**Table of maximum zone-centre phonon frequency without LO shift and density for crystals that contain platinum**

For 6 crystals that contain platinum the maximum zone-centre phonon frequency without LO shift and density were computed with optB88-vdW, using VASP, and the results are listed below.

```
crystal                max. phonon at Γ, no LO shift (cm⁻¹)  density (g/cm³)
K2PtC2 (P-3m1)                                      1802.85            4.182
Al3Pt2 (P-3m1)                                       339.36            9.600
ZrPtSi (half-Heusler)                                253.16            9.026
VPt (Pmma)                                           250.55           14.274
Cu3Pt (Cu3Au type)                                   221.49           12.355
Zn3Pt (P-6m2)                                        207.71           10.705
```

In most cases, a crystal whose maximum zone-centre phonon frequency without LO shift is higher has a density that is lower. VPt and Zn3Pt are a case where the trend breaks. Although VPt has the higher maximum zone-centre phonon frequency without LO shift, at 250.55 cm⁻¹ versus 207.71 cm⁻¹, its density is higher, at 14.274 g/cm³ versus 10.705 g/cm³. ZrPtSi and VPt have nearly the same maximum zone-centre phonon frequency without LO shift (253.16 cm⁻¹ and 250.55 cm⁻¹), but their densities differ clearly, at 9.026 g/cm³ and 14.274 g/cm³. K2PtC2 has the highest maximum zone-centre phonon frequency without LO shift, at 1802.85 cm⁻¹, while Zn3Pt has the lowest, at 207.71 cm⁻¹.